**Calculated minimum optical phonon frequency and Young's modulus for crystals that contain aluminium**

Here are 7 crystals that contain aluminium with their minimum optical phonon frequency and Young's modulus. The values come from r2SCAN+D3(BJ) calculations run in GPAW.

```json
[
  {"crystal": "LaAlTe3", "structure": "P3m1", "min. optical phonon at Γ (cm⁻¹)": 32.13, "Young's modulus (GPa)": 35},
  {"crystal": "Al4Se3S", "structure": "P3m1", "min. optical phonon at Γ (cm⁻¹)": 21.94, "Young's modulus (GPa)": 48},
  {"crystal": "Al2TeSe", "structure": "P6_3mc", "min. optical phonon at Γ (cm⁻¹)": 18.55, "Young's modulus (GPa)": 42},
  {"crystal": "Al3BAs2P2", "structure": "P3m1", "min. optical phonon at Γ (cm⁻¹)": 70.89, "Young's modulus (GPa)": 134},
  {"crystal": "AlGaSbP", "structure": "Pmm2", "min. optical phonon at Γ (cm⁻¹)": 82.45, "Young's modulus (GPa)": 106},
  {"crystal": "AlGaInP3", "structure": "P3m1", "min. optical phonon at Γ (cm⁻¹)": 60.36, "Young's modulus (GPa)": 116},
  {"crystal": "AlGaInSb3", "structure": "P3m1", "min. optical phonon at Γ (cm⁻¹)": 26.08, "Young's modulus (GPa)": 72}
]
```

At the top end for minimum optical phonon frequency is AlGaSbP with 82.45 cm⁻¹. At the bottom is Al2TeSe with 18.55 cm⁻¹. There is a general tendency for the Young's modulus to be higher where the minimum optical phonon frequency is higher, with some exceptions. A case that breaks the pattern is LaAlTe3. Its minimum optical phonon frequency is higher than that of Al4Se3S (32.13 cm⁻¹ vs. 21.94 cm⁻¹), and still its Young's modulus is lower, 35 GPa against 48 GPa for Al4Se3S. For the 3 crystals that contain phosphorus, the mean minimum optical phonon frequency is 71.23 cm⁻¹. For all the others it is 24.68 cm⁻¹. Bear in mind that some of these crystals exist only on paper, and calculations like these don't show which ones can be made.